Results for crystals that contain magnesium: elastic constant C33 and elastic constant C13

The table lists 10 crystals that contain magnesium with their elastic constant C33 and elastic constant C13. All values were calculated with MACE-MPA-0 in MACE 0.3.16.

```
crystal             C33 (GPa)  C13 (GPa)
MgAlNi6C2 (P4/mmm)        294        114
MgRuO3 (R3c)              221        134
MgZn5O6 (R3)              195         92
MgGeN2 (I-42d)            173        124
MgGeAsN (P3m1)            138         37
MgAg2SiO4 (I-4)           107         80
Mg2NiAu (P4/mmm)          101         77
Mg3Cu5SeS7 (P3m1)          97         42
MgZrBi2 (R-3m)             60         45
CaMg9Fe2 (P6/mmm)          44         24
```

As a tendency, the elastic constant C13 is higher in crystals whose elastic constant C33 is higher. Compare MgGeAsN with Mg2NiAu. The elastic constant C33 is 138 GPa for MgGeAsN and 101 GPa for Mg2NiAu. The elastic constant C13 is 37 GPa for MgGeAsN and 77 GPa for Mg2NiAu, so it is lower for the crystal with the higher elastic constant C33.